### Net spin moment per atom, surface energy, mean nearest-neighbour distance and density of states near the Fermi level of films that contain ruthenium

Calculations with PBEsol in the unnamed code gave the net spin moment per atom, surface energy, mean nearest-neighbour distance and density of states near the Fermi level of 14 films that contain ruthenium, which are listed in the table.

```json
[
  {"crystal": "Co6Ru(100)", "crystal structure": "C2/m", "film": "7.8 Å", "net moment per atom (μB)": 1.42, "surface energy (J/m²)": 3.2, "mean nearest-neighbour distance (Å)": 2.40, "DOS within 0.2 eV of the Fermi level (states/eV per atom)": 1.5},
  {"crystal": "Co3Ru4(11-20)", "crystal structure": "R-3m", "film": "5.2 Å", "net moment per atom (μB)": 0.64, "surface energy (J/m²)": 3.0, "mean nearest-neighbour distance (Å)": 2.44, "DOS within 0.2 eV of the Fermi level (states/eV per atom)": 1.4},
  {"crystal": "CoNiRu(010)", "crystal structure": "P2_1/m", "film": "6.4 Å", "net moment per atom (μB)": 0.65, "surface energy (J/m²)": 2.9, "mean nearest-neighbour distance (Å)": 2.40, "DOS within 0.2 eV of the Fermi level (states/eV per atom)": 1.5},
  {"crystal": "Co3Ni2Ru(11-20)", "crystal structure": "P3m1", "film": "7.6 Å", "net moment per atom (μB)": 1.09, "surface energy (J/m²)": 2.9, "mean nearest-neighbour distance (Å)": 2.38, "DOS within 0.2 eV of the Fermi level (states/eV per atom)": 1.4},
  {"crystal": "CoRu3Mo3(11-20)", "crystal structure": "R3m", "film": "6.7 Å", "net moment per atom (μB)": 0.13, "surface energy (J/m²)": 2.8, "mean nearest-neighbour distance (Å)": 2.51, "DOS within 0.2 eV of the Fermi level (states/eV per atom)": 1.2},
  {"crystal": "Al5CoRu4(110)", "crystal structure": "P4/mmm", "film": "4.2 Å", "net moment per atom (μB)": 0.22, "surface energy (J/m²)": 2.6, "mean nearest-neighbour distance (Å)": 2.50, "DOS within 0.2 eV of the Fermi level (states/eV per atom)": 1.4},
  {"crystal": "CoCu2Ru(11-20)", "crystal structure": "P3m1", "film": "3.9 Å", "net moment per atom (μB)": 0.52, "surface energy (J/m²)": 2.5, "mean nearest-neighbour distance (Å)": 2.39, "DOS within 0.2 eV of the Fermi level (states/eV per atom)": 1.1},
  {"crystal": "Al6CoNiRu4(010)", "crystal structure": "Cmmm", "film": "18.5 Å", "net moment per atom (μB)": 0.02, "surface energy (J/m²)": 2.5, "mean nearest-neighbour distance (Å)": 2.51, "DOS within 0.2 eV of the Fermi level (states/eV per atom)": 0.6},
  {"crystal": "Ta2CoRu(110)", "crystal structure": "P4/mmm", "film": "6.4 Å", "net moment per atom (μB)": 0.09, "surface energy (J/m²)": 2.4, "mean nearest-neighbour distance (Å)": 2.59, "DOS within 0.2 eV of the Fermi level (states/eV per atom)": 0.8},
  {"crystal": "Al4Co3Ni2Ru3(100)", "crystal structure": "P2/m", "film": "6.1 Å", "net moment per atom (μB)": 0.37, "surface energy (J/m²)": 2.4, "mean nearest-neighbour distance (Å)": 2.43, "DOS within 0.2 eV of the Fermi level (states/eV per atom)": 1.2},
  {"crystal": "CoRuSiGe(100)", "crystal structure": "P2_1", "film": "9.2 Å", "net moment per atom (μB)": 0.00, "surface energy (J/m²)": 2.2, "mean nearest-neighbour distance (Å)": 2.32, "DOS within 0.2 eV of the Fermi level (states/eV per atom)": 0.5},
  {"crystal": "CoRu2Sn(110)", "crystal structure": "Heusler", "film": "6.5 Å", "net moment per atom (μB)": 0.51, "surface energy (J/m²)": 1.9, "mean nearest-neighbour distance (Å)": 2.56, "DOS within 0.2 eV of the Fermi level (states/eV per atom)": 1.7},
  {"crystal": "FeRu2Pb(110)", "crystal structure": "Heusler", "film": "6.6 Å", "net moment per atom (μB)": 0.86, "surface energy (J/m²)": 1.6, "mean nearest-neighbour distance (Å)": 2.59, "DOS within 0.2 eV of the Fermi level (states/eV per atom)": 1.2},
  {"crystal": "CaRuO3(100)", "crystal structure": "Pnma", "film": "5.5 Å", "net moment per atom (μB)": 0.00, "surface energy (J/m²)": 1.3, "mean nearest-neighbour distance (Å)": 1.99, "DOS within 0.2 eV of the Fermi level (states/eV per atom)": 0.7}
]
```

A higher density of states near the Fermi level tended to go with a larger net spin moment per atom in this table. An example that did not follow was CoRu2Sn(110) against Co3Ni2Ru(11-20). The density of states near the Fermi level was 1.7 states/eV per atom for CoRu2Sn(110) and 1.4 states/eV per atom for Co3Ni2Ru(11-20), yet the net spin moment per atom of CoRu2Sn(110) (0.51 μB) was smaller than that of Co3Ni2Ru(11-20) (1.09 μB). Another exception was found for Al5CoRu4(110), which had a higher density of states near the Fermi level than CoCu2Ru(11-20) (1.4 states/eV per atom and 1.1 states/eV per atom) but a net spin moment per atom that was smaller (0.22 μB and 0.52 μB).